This table contains 13 crystals of three elements. Their density of states near the Fermi level and net spin moment per atom were computed with PBEsol in GPAW 26.7.0. Prior to these calculations, the structures were relaxed with PBE.

\begin{tabular}{lrrr}
\hline
crystal & structure & DOS within 0.2 eV of the Fermi level (states/eV per atom) & net moment per atom (μB) \\
\hline
Mn2BrN & R-3m & 0.62 & 1.351 \\
Cr2AsP & P-6m2 & 0.68 & 1.064 \\
Li3Mn2Zn3 & P4mm & 0.65 & 0.905 \\
MnNiP & P-62m & 0.63 & 0.766 \\
CoNiCu & P3m1 & 1.11 & 0.734 \\
CrWSb2 & P-6m2 & 0.67 & 0.680 \\
V6AlIn & Pm-3 & 1.73 & 0.255 \\
ZnCuO2 & P-4m2 & 0.65 & 0.203 \\
TiTaO4 & P-4m2 & 0.74 & 0.149 \\
TiNbO4 & I-4m2 & 0.61 & 0.096 \\
CeLuSn6 & P4/mmm & 1.05 & 0.073 \\
TiAl4W & F222 & 1.03 & 0.043 \\
CrMo3N4 & P2/m & 0.55 & 0.000 \\
\hline
\end{tabular}

Within this set, the net spin moment per atom gives no clear indication of the density of states near the Fermi level. The mean net spin moment per atom is 1.007 μB among the 3 crystals that contain manganese and 0.330 μB among the others. The largest net spin moment per atom in the table is found for Mn2BrN (1.351 μB), the smallest for CrMo3N4 (0.000 μB).